## Table: band gap and formation energy for crystals of space group Cm

For 10 crystals of space group Cm, we calculated the band gap and formation energy with r2SCAN+D3(BJ), using VASP. The results are collected in the table. Do not count the mean atomic mass among the results. You can work it out from the formula.

| crystal | band gap (eV) | formation energy (eV/atom) | mean atomic mass (u) |
|---|---|---|---|
| InBi2SbS6 | 1.30 | −0.47 | 85 |
| W2MoSeS5 | 1.09 | −0.94 | 78 |
| Zr2Se3S | 0.73 | −1.65 | 75 |
| ZrSnS4 | 0.44 | −1.16 | 56 |
| Bi2Sb4Te9 | 0.42 | −0.18 | 137 |
| GeSnBi4Se8 | 0.17 | −0.38 | 119 |
| V2W2Te3S5 | 0.00 | −0.69 | 84 |
| Nb2W2MoS10 | 0.00 | −1.11 | 65 |
| Sn2Te3S | 0.00 | −0.21 | 109 |
| ReMo3Se2S6 | 0.00 | −0.82 | 69 |

Which crystal has the highest formation energy? It is Bi2Sb4Te9, at −0.18 eV/atom. The lowest belongs to Zr2Se3S, at −1.65 eV/atom. There is a trend here. As the formation energy goes up, the mean atomic mass tends to go up too. Expect some exceptions.

Here is a case that breaks the rule. Nb2W2MoS10 has a formation energy of −1.11 eV/atom, Zr2Se3S one of −1.65 eV/atom. So the formation energy is higher for Nb2W2MoS10. Its mean atomic mass is 65 u, though, and that is lower than 75 u for Zr2Se3S. The mean formation energy is −0.34 eV/atom for the 3 crystals that contain bismuth. It is −0.94 eV/atom for the others in the table.